## Minimum direct gaps computed for a set of crystals of space group Imm2

This table collects calculated minimum direct gaps for 8 crystals of space group Imm2, obtained with RPBE in SIESTA. The structures were not relaxed with the method used here but with PBE. The mean atomic mass column is derived from the formula, not from the calculations.

| crystal | mean atomic mass (u) | minimum direct gap (eV) |
|---|---|---|
| SrHfAl2O6 | 42 | 4.131 |
| SrZrAl2O6 | 33 | 3.481 |
| ScPb2SbO6 | 68 | 2.919 |
| ScPb2AsO6 | 63 | 2.497 |
| Al5As4P | 47 | 1.578 |
| ScPb2BiO6 | 76 | 1.417 |
| Mg2ZnCd4HgTe8 | 112 | 0.961 |
| In5AsP4 | 77 | 0.468 |

As a tendency, the minimum direct gap and the mean atomic mass move in opposite directions. ScPb2SbO6 has a larger minimum direct gap than Al5As4P, 2.919 eV against 1.578 eV. Its mean atomic mass is nevertheless higher, 68 u against 47 u. In the series ScPb2AsO6 2.497 eV, ScPb2SbO6 2.919 eV, ScPb2BiO6 1.417 eV, the minimum direct gap does not change in one direction down the group.